**Volume per atom, longitudinal speed of sound, formation energy and lattice thermal conductivity at 300 K for crystals that contain mercury**

Here is what I got for 6 crystals that contain mercury. The table lists their volume per atom, longitudinal speed of sound, formation energy and lattice thermal conductivity at 300 K, all calculated with PET-OMAD-S in UPET.

```
crystal    structure  volume per atom (Å³)  longitudinal speed of sound (km/s)  formation energy (eV/atom)  lattice thermal conductivity at 300 K (W/(m K))
Cd2HgSe3        P3m1                  28.4                                3.28                      −0.441                                                2
ZnCdHgSe3       Imm2                  26.3                                3.48                      −0.466                                                1
MgHgTe2         P3m1                  34.0                                2.97                      −0.470                                                1
Cd3HgS4        P-4m2                  24.9                                3.83                      −0.520                                                3
ZnCdHgS3        Imm2                  22.9                                4.00                      −0.534                                                2
MgHg2S3        I-4m2                  24.3                                3.62                      −0.596                                                1
```

I get the highest longitudinal speed of sound for ZnCdHgS3, 4.00 km/s, and the lowest longitudinal speed of sound for MgHgTe2, 2.97 km/s. As a rough trend, the entries with a larger volume per atom have a lower longitudinal speed of sound. One case that doesn't fit is Cd3HgS4 compared with MgHg2S3. The volume per atom of Cd3HgS4 is 24.9 Å³ and that of MgHg2S3 is 24.3 Å³, but the longitudinal speed of sound of Cd3HgS4 (3.83 km/s) is higher than the 3.62 km/s of MgHg2S3. I get a mean longitudinal speed of sound of 3.82 km/s for the 3 crystals that contain sulfur and 3.24 km/s for all others.